Each row of the table is one of 12 crystals that contain niobium. The Poisson's ratio, Debye temperature and bulk modulus are given for each. The calculations used PBEsol and were run in the unnamed plane-wave code.

| crystal | structure | Poisson's ratio | elastic Debye temperature (K) | bulk modulus (GPa) |
|---|---|---|---|---|
| NbAg4 | I4/m | 0.3793 | 249.20 | 142.55 |
| Ta2NbSiC4 | P3m1 | 0.3389 | 427.95 | 213.11 |
| Nb5VCoRh | Pmm2 | 0.3137 | 424.12 | 214.04 |
| Nb2SbC | P6_3/mmc | 0.3126 | 411.58 | 189.65 |
| TiNbSi2 | Immm | 0.3082 | 482.41 | 158.74 |
| TaNbSi2 | Immm | 0.2980 | 416.68 | 185.24 |
| NaLi3Nb4O12 | C2 | 0.2954 | 402.82 | 68.11 |
| Ba2NbBiO6 | P4/mmm | 0.2818 | 389.37 | 120.61 |
| Nb4CN3 | Fmm2 | 0.2417 | 742.89 | 324.32 |
| TaNbN2 | Pbcm | 0.2413 | 647.03 | 352.08 |
| Ta3NbC4 | P4/mmm | 0.2375 | 606.69 | 339.23 |
| NbVN2 | Pmm2 | 0.2115 | 882.93 | 338.91 |

In this set, TaNbN2 has the highest bulk modulus: 352.08 GPa. NaLi3Nb4O12 lies at the other end, with 68.11 GPa. The bulk modulus and the Debye temperature tend to rise together in this table. A crystal with a higher bulk modulus will most often have a higher Debye temperature. A few may break the pattern. Not every pair follows the trend. For NbAg4 the bulk modulus is 142.55 GPa and the Debye temperature is 249.20 K. For NaLi3Nb4O12 they are 68.11 GPa and 402.82 K. So NbAg4 has the higher bulk modulus, but its Debye temperature is lower. The mean bulk modulus is 338.44 GPa for the 3 crystals that contain nitrogen. It is 181.25 GPa for the others in the table.

These results say nothing about whether each crystal can be made. A few of them are known only on paper.